Using VASP 6.6.1, we computed the effective electron mass, minimum optical phonon frequency and elastic constant C11 of 13 crystals of space group R3m at the PBE+D3(BJ) level. The results are listed in the table.

| crystal | electron mass (mₑ) | min. optical phonon at Γ (cm⁻¹) | C11 (GPa) |
|---|---|---|---|
| ZnSiN2 | 0.225 | 164 | 327 |
| MoAsF | 0.840 | 185 | 197 |
| MoTeS | 0.569 | 161 | 180 |
| MoAsBr | 0.455 | 145 | 162 |
| Ga2SeS | 0.163 | 63 | 103 |
| Sc2Te2Se | 0.467 | 60 | 84 |
| Bi2Te2Se | 0.102 | 43 | 79 |
| Ga2PBr | 0.405 | 40 | 77 |
| InBiTeSe2 | 0.189 | 44 | 74 |
| LuTlPI | 0.587 | 48 | 69 |
| Mg2PI | 0.193 | 50 | 65 |
| Al2PBr | 0.419 | 49 | 64 |
| LiPO3 | 0.708 | -68 | 56 |

The elastic constant C11 ranges from 56 GPa for LiPO3 to 327 GPa for ZnSiN2. In general, the elastic constant C11 increases with the minimum optical phonon frequency, so that a higher minimum optical phonon frequency mostly goes along with a higher elastic constant C11. This trend is not without exceptions. Mg2PI has a higher minimum optical phonon frequency than Bi2Te2Se (50 cm⁻¹ against 43 cm⁻¹), yet its elastic constant C11 is lower (65 GPa against 79 GPa).

The phonon frequencies listed in the table follow the usual convention, in which an imaginary frequency is reported as a negative number. Any such value implies that the structure is unstable in this form.